The table below lists the density, mean nearest-neighbour distance and formation energy of 14 crystals of four elements, as calculated with r2SCAN in VASP.

| crystal | structure | density (g/cm³) | mean nearest-neighbour distance (Å) | formation energy (eV/atom) |
|---|---|---|---|---|
| Ta4NbV3C4 | Pm | 11.01 | 2.0986 | −0.6258 |
| HfNbCN | P3m1 | 10.82 | 2.2345 | −1.2591 |
| HfTa4NbSi12 | I222 | 8.37 | 2.5741 | −0.4679 |
| ZrNb2CN2 | Immm | 7.67 | 2.2120 | −1.2693 |
| ZrTiTa4Si12 | P2 | 7.54 | 2.5632 | −0.4761 |
| CdPb3Se2S2 | I4/mmm | 7.47 | 2.8948 | −0.6397 |
| BeAg2PbSe4 | I-4 | 6.14 | 2.3981 | −0.3692 |
| GaIn4BSb6 | Cm | 5.67 | 2.6346 | −0.0248 |
| BaZrTi2O7 | Imma | 5.32 | 2.0203 | −3.3554 |
| Sc3AlInN5 | Cm | 5.17 | 2.1425 | −1.5130 |
| Zn2NiCuS8 | P-1 | 4.29 | 2.1755 | −0.3785 |
| BaNaVF6 | P312 | 3.68 | 2.0563 | −3.5641 |
| KAlMo2O8 | P-3m1 | 3.43 | 1.8579 | −2.4852 |
| Na2MgSiO4 | Pc | 2.69 | 1.8344 | −2.7158 |

By and large, mean nearest-neighbour distance and formation energy rise together in this table, with a larger mean nearest-neighbour distance usually meaning a higher formation energy. Not every pair fits, however. For CdPb3Se2S2 and BeAg2PbSe4 the mean nearest-neighbour distance is 2.8948 Å and 2.3981 Å, and the formation energy is −0.6397 eV/atom and −0.3692 eV/atom, so the larger mean nearest-neighbour distance here goes with the lower formation energy. ZrNb2CN2 and Ta4NbV3C4 also run against the tendency. Although the mean nearest-neighbour distance of ZrNb2CN2 is larger (2.2120 Å, compared with 2.0986 Å for Ta4NbV3C4), its formation energy is lower, at −1.2693 eV/atom as opposed to −0.6258 eV/atom. Looking down the column for mean nearest-neighbour distance, we find the largest value for CdPb3Se2S2 (2.8948 Å) and the smallest for Na2MgSiO4 (1.8344 Å).